## Point defects in crystals that contain oxygen: maximum shift of a host atom and outward shift of the neighbours

The table lists the maximum shift of a host atom and outward shift of the neighbours of 18 point defects in crystals that contain oxygen, calculated with rigid-ion Morse in LAMMPS.

| crystal | crystal structure | defect | max. shift of a host atom (Å) | mean outward shift of neighbours (Å) |
|---|---|---|---|---|
| Mg4ZnO5 | R-3m | Zn-on-Mg antisite (site 2 of 2), cell of 40 atoms | 0.014 | −0.014 |
| MgZn3O4 | Pm-3m | Mg-on-Zn antisite, cell of 32 atoms | 0.016 | 0.014 |
| MgZn2O3 | Immm | Mg-on-Zn antisite, cell of 30 atoms | 0.017 | 0.015 |
| Mg3Zn4O7 | R3m | Mg-on-Zn antisite (site 4 of 4), cell of 42 atoms | 0.023 | 0.023 |
| MgZn5O6 | P31m | Mg-on-Zn antisite (site 2 of 2), cell of 36 atoms | 0.024 | 0.022 |
| Mg2Zn3O5 | R3m | Zn-on-Mg antisite (site 2 of 2), cell of 30 atoms | 0.026 | −0.022 |
| Mg3MnZn2O6 | P3m1 | Mg-on-Zn antisite (site 2 of 2), cell of 36 atoms | 0.028 | 0.026 |
| Mg3Zn5O8 | Cm | Mg-on-Zn antisite (site 2 of 4), cell of 32 atoms | 0.029 | 0.023 |
| MgZnO2 | Pmn2_1 | Zn-on-Mg antisite, +2% biaxial strain in the (001) plane, cell of 32 atoms | 0.030 | −0.025 |
| BaSr2Ti3O9 | P4/mmm | Ba-on-Sr antisite, cell of 30 atoms | 0.035 | 0.021 |
| BaSrGe2O6 | P4/mmm | Sr-on-Ba antisite, cell of 40 atoms | 0.035 | −0.030 |
| Si3GeO8 | Cmmm | Ge-on-Si antisite (site 2 of 2), cell of 24 atoms | 0.049 | 0.038 |
| SiGe2SnO8 | C2/m | Si-on-Ge antisite, cell of 36 atoms | 0.065 | −0.041 |
| Mg2SiGeO6 | R3 | Ge-on-Si antisite, cell of 40 atoms | 0.070 | 0.041 |
| GeSn3O8 | Cmmm | Ge-on-Sn antisite (site 1 of 2), cell of 48 atoms | 0.116 | −0.108 |
| Zn2GeSnO6 | R3 | Sn-on-Ge antisite, cell of 40 atoms | 0.124 | 0.105 |
| ZrTiO4 | I-4m2 | Ti-on-Zr antisite, cell of 30 atoms | 0.134 | −0.088 |
| ScAlO3 | R3c | Al-on-Sc antisite, cell of 40 atoms | 0.151 | −0.111 |

No consistent trend connects the maximum shifts of a host atom to the outward shifts of the neighbours in this set. The largest outward shift of the neighbours belongs to the Sn-on-Ge antisite in Zn2GeSnO6 with 0.105 Å, the smallest outward shift of the neighbours to the Al-on-Sc antisite in ScAlO3 with −0.111 Å.